### A comparison of crystals of 5 elements by minimum direct gap and minimum optical phonon frequency

In the table I have put together the minimum direct gap and minimum optical phonon frequency of 8 crystals of 5 elements. I calculated every value myself in the unnamed code at the r2SCAN level.

| crystal | structure | minimum direct gap (eV) | min. optical phonon at Γ (cm⁻¹) |
|---|---|---|---|
| MgScGaSnN4 | Pm | 1.7 | 105.91 |
| YMgGaSnN4 | Pm | 1.3 | 102.37 |
| Na2H6SeSO10 | P1 | 4.8 | 53.69 |
| ZnAu2SiSe2S2 | C2 | 1.2 | 41.29 |
| ZnAu2GeTe2Se2 | P1 | 1.4 | 34.08 |
| ZnAg2GeTe2Se2 | P1 | 0.5 | 25.20 |
| SrCaTiSnO6 | Pmm2 | 3.8 | -99.56 |
| BaHfTiSnO6 | F-43m | 2.9 | -151.03 |

I also checked whether the minimum direct gap depends on the minimum optical phonon frequency, but the values in the table show no clear link. Some frequencies in the table are negative. These are imaginary frequencies, and they show that the structure is not stable as it is.